Table of density, lattice parameter b and formation energy for crystals of space group P2/m that contain nitrogen

Here we look at 8 crystals of space group P2/m that contain nitrogen. The table shows their density, lattice parameter b and formation energy. We calculated these values with r2SCAN, using VASP.

```
crystal,density (g/cm³),b (Å),formation energy (eV/atom)
Y6ScInN8,6.0,3.4156,-1.7688
Y6ScGaN8,5.8,3.3714,-1.7486
Y6ScAlN8,5.5,3.3639,-1.8570
Y6ScBN8,5.4,3.2825,-1.4436
YScAlInN4,5.9,3.2443,-1.2881
Hf2CN,13.3,3.2375,-1.6595
ZrNb2N3,7.9,3.1591,-1.4314
Ta6CN5,15.0,3.1173,-0.9539
```

- Which crystal has the largest lattice parameter b? The answer is Y6ScInN8, with 3.4156 Å. The smallest lattice parameter b is found for Ta6CN5, with 3.1173 Å.
- Now compare the formation energy with the lattice parameter b. Crystals with a higher formation energy mostly have a smaller lattice parameter b. This is a tendency, not a strict rule.
- Not every crystal follows this trend. Compare Y6ScInN8 with Y6ScAlN8. Y6ScInN8 has the higher formation energy of the two, -1.7688 eV/atom against -1.8570 eV/atom. Yet its lattice parameter b is larger, 3.4156 Å against 3.3639 Å.
- Some crystals contain yttrium. There are 5 of them. On average, their lattice parameter b is 3.3355 Å. For the others, the average is 3.1713 Å.